## Crystals of three elements: elastic constant C44, density and elastic constant C33

The table lists the elastic constant C44, density and elastic constant C33 of 15 crystals of three elements, calculated with PET-OMat-S in UPET 0.3.1.

<table>
<tr><th>crystal</th><th>structure</th><th>C44 (GPa)</th><th>density (g/cm³)</th><th>C33 (GPa)</th></tr>
<tr><td>MoSiN2</td><td>P3m1</td><td>109.22</td><td>5.977</td><td>411.26</td></tr>
<tr><td>CoNiRu2</td><td>P3m1</td><td>97.17</td><td>10.594</td><td>411.15</td></tr>
<tr><td>LaHfN2</td><td>P4/mmm</td><td>104.91</td><td>9.565</td><td>358.21</td></tr>
<tr><td>TaCo2Rh</td><td>P4/mmm</td><td>178.67</td><td>12.837</td><td>344.53</td></tr>
<tr><td>Mn6InSn</td><td>P-6m2</td><td>52.07</td><td>8.297</td><td>258.70</td></tr>
<tr><td>AlCu3Pt4</td><td>I4/mmm</td><td>92.31</td><td>14.880</td><td>207.80</td></tr>
<tr><td>ZrTiC2</td><td>P6_3mc</td><td>89.05</td><td>4.716</td><td>187.47</td></tr>
<tr><td>Si3Sn2C</td><td>P3m1</td><td>36.23</td><td>4.340</td><td>160.01</td></tr>
<tr><td>Si14GeC</td><td>P-4m2</td><td>74.49</td><td>2.607</td><td>154.13</td></tr>
<tr><td>Ti2AlCu</td><td>P4mm</td><td>93.51</td><td>5.040</td><td>150.99</td></tr>
<tr><td>Al2InP3</td><td>P3m1</td><td>35.72</td><td>3.206</td><td>148.70</td></tr>
<tr><td>Zn5FeTe6</td><td>P3m1</td><td>14.88</td><td>5.385</td><td>85.41</td></tr>
<tr><td>Cd3TeS2</td><td>P3m1</td><td>10.60</td><td>4.991</td><td>77.99</td></tr>
<tr><td>ZnIn2S4</td><td>P-42m</td><td>31.04</td><td>4.056</td><td>53.81</td></tr>
<tr><td>K6ZnTe4</td><td>P6_3mc</td><td>7.29</td><td>3.038</td><td>18.59</td></tr>
</table>

A higher elastic constant C33 tends to accompany a higher density, though not in every case. Although MoSiN2 has a higher elastic constant C33 than AlCu3Pt4 (411.26 GPa and 207.80 GPa), its density of 5.977 g/cm³ is lower than the 14.880 g/cm³ of AlCu3Pt4. The density ranges from 2.607 g/cm³ for Si14GeC to 14.880 g/cm³ for AlCu3Pt4.